This entry collects effective electron mass, minimum optical phonon frequency and maximum zone-centre phonon frequency without LO shift of 17 crystals that contain tellurium, each obtained with PBE in VASP.

```
crystal,structure,electron mass (mₑ),min. optical phonon at Γ (cm⁻¹),"max. phonon at Γ, no LO shift (cm⁻¹)"
ZnSnTeSe,P3m1,0.33,25.64,177.80
HgWTeO6,P-42_1m,0.87,34.94,947.47
TiTeO4,Cmmm,0.43,-328.40,647.40
MnCdTe2,Pmn2_1,1.12,27.58,184.48
GeTe,R3m,0.27,91.99,137.80
Mg2ZnHgTe4,R3m,0.07,20.97,267.88
LiYTeO,P3m1,0.90,76.51,482.99
Pb6TeSe5,P3m1,0.23,18.95,141.78
MgCdTeS,R3m,0.14,52.54,256.03
MgZn4Te4Se,Imm2,0.10,35.31,291.24
CaPbTe2,P4/mmm,0.14,30.99,141.36
Mg2Cd2TeSe3,Pmm2,0.13,35.65,274.35
Zn2CdTe3,P3m1,0.07,30.50,177.16
CsKTe3,Cmc2_1,0.63,27.93,147.34
Zn4TeSe2S,P3m1,0.09,36.19,294.50
Mg3Te2Se,P3m1,0.19,35.44,293.31
TeO2,P4_32_12,0.84,57.75,726.99
```

Knowing the effective electron mass of a crystal here says little about its maximum zone-centre phonon frequency without LO shift. The 4 crystals that contain oxygen have a mean effective electron mass of 0.76 mₑ, the others one of 0.27 mₑ.

Imaginary phonon frequencies appear in this table with a negative sign. A structure with such frequencies is not stable in this form.